This table contains calculated values of the mean nearest-neighbour distance and density of states near the Fermi level for 12 films with (100) faces. The calculations were made with PBE in GPAW 26.7.0.

\begin{tabular}{lrrrr}
\hline
crystal & crystal structure & film & mean nearest-neighbour distance (Å) & DOS within 0.2 eV of the Fermi level (states/eV per atom) \\
\hline
AgTe2Se(100) & I4/mmm & 11.7 Å & 2.840 & 0.539 \\
Li5Al9Pb6(100) & – & 10 Å, Pb at the surface & 2.768 & 0.393 \\
TaAl3(100) & – & 8 Å, Al at the surface & 2.715 & 0.522 \\
Cu2AuSn(100) & Ama2 & 4.4 Å & 2.663 & 0.450 \\
TiMo(100) & Cmmm & 9.5 Å & 2.622 & 1.359 \\
NbReSi4(100) & C2/m & 4.0 Å & 2.557 & 1.054 \\
Cu2Sb(100) & P4/nmm & 6.1 Å & 2.556 & 0.626 \\
Ta2Al3Ni3(100) & – & 8 Å, Ni at the surface & 2.513 & 0.924 \\
Re2SiGe(100) & P2\_1 & 14.6 Å & 2.472 & 0.694 \\
Ga3Co(100) & P4\_2/mnm & 9.4 Å & 2.383 & 0.553 \\
LiCoAs(100) & P4/nmm & 3.8 Å & 2.364 & 0.766 \\
VO2(100) & – & 9 Å, O at the surface & 1.846 & 0.401 \\
\hline
\end{tabular}

For these crystals, the density of states near the Fermi level shows no clear dependence on the mean nearest-neighbour distance.